Here are 11 crystals that contain hafnium, each with its band gap and mean nearest-neighbour distance as calculated by PBEsol. The calculations were run in VASP.

\begin{tabular}{lrr}
\hline
crystal & band gap (eV) & mean nearest-neighbour distance (Å) \\
\hline
ZrHfW2N4O4 (P1) & 0.86 & 1.98 \\
ZrHfSn2O6 (Fm-3m) & 1.69 & 2.22 \\
HfPt2TeSe5 (Cm) & 0.00 & 2.54 \\
Hf2Nb2VN5 (I4/mmm) & 0.00 & 2.12 \\
HfWSi (Ima2) & 0.00 & 2.59 \\
Mg4HfTiO8 (C2/m) & 2.98 & 1.99 \\
HfCd2GeO6 (R3) & 2.07 & 1.98 \\
ZrHf2Si3O12 (P1) & 4.71 & 1.71 \\
Sc2Hf2O7 (Fd-3m) & 2.14 & 2.08 \\
Hf4TiO10 (C2/m) & 1.85 & 2.12 \\
HfTaN2 (Amm2) & 0.00 & 2.20 \\
\hline
\end{tabular}

Of the crystals in the table, 7 contain oxygen. Their mean band gap is 2.33 eV, against 0.00 eV for the others. Crystals with a larger band gap tend to have a smaller mean nearest-neighbour distance. The tendency does not hold everywhere. Compared with Hf2Nb2VN5, ZrHfSn2O6 has a larger band gap (1.69 eV against 0.00 eV) but a larger mean nearest-neighbour distance (2.22 Å against 2.12 Å).